Crystals that contain indium: volume per atom and band gap

This table lists volume per atom and band gap for 14 crystals that contain indium, all calculated with LAK in VASP.

```
crystal    structure  volume per atom (Å³)  band gap (eV)
In2CuPSe2      I-4m2                26.194            0.3
In2AsN          P3m1                22.534            0.0
Sc4InN5         I4/m                11.955            1.5
AlInCdO4         R3m                12.606            1.6
In2AsP           R3m                28.301            0.6
InAuSb2         P3m1                34.212            0.0
LiZr2InNi       Cmmm                19.073            0.0
In5Sb3As2      I-4m2                34.435            0.0
NbVIn2O8          P2                11.974            2.4
Ga4InN5        I-4m2                12.589            1.5
InNi2Au       P4/mmm                15.270            0.0
In2O3          P-3m1                12.785            1.3
ScInO3           R3c                12.617            3.5
Ga2InB2P5      I-4m2                17.994            1.1
```

The 4 crystals that contain oxygen have a mean band gap of 2.2 eV, the rest 0.5 eV. Band gap and volume per atom mostly pull in opposite directions in this table. In2AsP and InNi2Au don't follow the trend. The band gap of In2AsP is 0.6 eV, that of InNi2Au 0.0 eV, yet In2AsP has the larger volume per atom: 28.301 Å³ against 15.270 Å³.